# A comparison of band gap, density and mean nearest-neighbour distance among crystals of space group R3

The table below lists the band gap, density and mean nearest-neighbour distance of 15 crystals of space group R3, calculated with PBEsol in VASP. Unlike the other columns, the mean atomic mass comes from the formula alone, not from the calculations.

```
crystal,mean atomic mass (u),band gap (eV),density (g/cm³),mean nearest-neighbour distance (Å)
Fe3PdIr3,121.5,0.000,15.52,2.570
Al4NiPt3,94.0,0.000,11.23,2.508
CoSnBi2O6,69.2,0.000,8.79,2.099
Hf2FeNiO6,56.8,0.000,8.42,2.035
HfCdCuSnO6,56.9,0.000,7.85,2.065
LaLu2AlO6,61.2,3.849,7.83,2.048
Co6NiPdSi8,46.5,0.000,7.01,2.311
Li2HfTeO6,41.6,3.145,6.52,1.954
LaScIn2O6,51.0,2.590,6.37,2.126
Ga3AsN2,52.0,0.000,5.90,2.044
Ge7C5,47.4,0.415,5.79,1.850
KLiTaNbS6,51.2,0.549,4.10,2.419
Sc3AlO6,25.8,4.347,3.99,1.972
Al2Se3,58.2,1.094,3.97,2.355
NaLiMn2Cl6,35.3,2.002,2.76,2.503
```

At the two ends of the density range stand Fe3PdIr3, at the top with 15.52 g/cm³, and NaLiMn2Cl6, at the bottom with 2.76 g/cm³. On the whole, the higher the density, the higher the mean atomic mass. Compare Co6NiPdSi8 and Al2Se3. The density of Co6NiPdSi8 (7.01 g/cm³) is higher than that of Al2Se3 (3.97 g/cm³), but the mean atomic mass of Co6NiPdSi8 (46.5 u) is lower than that of Al2Se3 (58.2 u). The lower density of Al2Se3 despite its heavier atoms comes from the room they occupy. Each atom takes up 24.330 Å³, compared with 11.011 Å³ in Co6NiPdSi8. Averaged over the 3 crystals that contain lithium, the density is 4.46 g/cm³. For the remaining crystals the mean is 7.72 g/cm³.